Change in volume per atom and distance to the site's neighbours computed for point defects in crystals that contain nitrogen

Calculated change in volume per atom and distance to the site's neighbours of 6 point defects in crystals that contain nitrogen (vdW-DF3-opt1, Quantum ESPRESSO 7.5).

```json
[
  {"crystal": "CaPdBN", "crystal structure": "P4/nmm", "defect": "C-doped, cell of 32 atoms", "change in volume (%)": 0.666, "mean distance to neighbours (Å)": 1.432},
  {"crystal": "NbN", "crystal structure": "NiAs type", "defect": "B-doped, cell of 36 atoms", "change in volume (%)": 0.667, "mean distance to neighbours (Å)": 2.214},
  {"crystal": "Ge3N4", "crystal structure": "P6_3/m", "defect": "16.7% Ag", "change in volume (%)": 0.440, "mean distance to neighbours (Å)": 2.066},
  {"crystal": "YN", "crystal structure": "rock salt", "defect": "Se-doped, cell of 54 atoms", "change in volume (%)": 2.017, "mean distance to neighbours (Å)": 2.640},
  {"crystal": "InN", "crystal structure": "wurtzite", "defect": "Ru-doped, cell of 48 atoms", "change in volume (%)": -0.445, "mean distance to neighbours (Å)": 1.955},
  {"crystal": "Al4Ga2P3N3", "crystal structure": "P3m1", "defect": "In-doped, cell of 48 atoms", "change in volume (%)": 0.977, "mean distance to neighbours (Å)": 2.426}
]
```

Where the change in volume per atom is larger, the distance to the site's neighbours is mostly larger as well. C-doped CaPdBN is an exception: its change in volume per atom is larger than that of Ge3N4 with 16.7% Ag (0.666 % against 0.440 %), yet its distance to the site's neighbours is smaller (1.432 Å against 2.066 Å).